Table of maximum shift of a host atom and defect formation energy for point defects in crystals that contain arsenic

We calculated the maximum shift of a host atom and defect formation energy of 13 point defects in crystals that contain arsenic with SevenNet-0 in SevenNet 0.13.0. The results are collected in the table below.

| crystal | crystal structure | defect | max. shift of a host atom (Å) | defect formation energy (eV) |
|---|---|---|---|---|
| CuAgAs2S2 | Pmn2_1 | Cu-on-Ag antisite, cell of 24 atoms | 0.23 | -0.27 |
| In3AsP2 | I-4m2 | P-on-As antisite, cell of 30 atoms | 0.07 | 0.01 |
| Ga2AsN | R3m | Cu interstitial, cell of 29 atoms | 0.79 | 0.26 |
| NbMo3As4 | Pm | Mo vacancy (site 1 of 3), −1% biaxial strain in the (001) plane, cell of 31 atoms | 0.15 | 0.50 |
| AlInSbAs | R3m | In vacancy (next to 1 As and 3 Sb), cell of 31 atoms | 0.37 | 0.68 |
| CaFe2AsP | I4mm | Fe vacancy, cell of 24 atoms | 0.06 | 1.04 |
| GaAlAs2 | P2/m | Al vacancy, cell of 31 atoms | 1.25 | 1.29 |
| AlAs | zinc blende | Al-on-As antisite, cell of 32 atoms | 0.08 | 1.29 |
| Ga2SbAs | R3m | Sb vacancy, cell of 27 atoms | 0.68 | 1.65 |
| ScAs | rock salt | As interstitial, cell of 33 atoms | 0.24 | 1.84 |
| Ta2Nb4AsP5 | Cm | Nb vacancy (site 4 of 4), cell of 35 atoms | 0.12 | 1.90 |
| Al4As3P | Amm2 | Al vacancy (next to 3 As and 1 P), cell of 31 atoms | 0.29 | 2.65 |
| Al2AsP | R3m | As vacancy, +1.2% biaxial strain in the (0001) plane, cell of 51 atoms | 0.49 | 3.43 |

The Al vacancy in GaAlAs2 has the largest maximum shift of a host atom, 1.25 Å. The Fe vacancy in CaFe2AsP has the smallest, 0.06 Å. Knowing the defect formation energy of a crystal in this table does not tell us much about its maximum shift of a host atom. Averaged over the 3 crystals that contain gallium, the maximum shift of a host atom is 0.91 Å. Averaged over the rest, it is 0.21 Å. Defect energies in this section are for neutral defects, with atoms exchanged with the pure elements.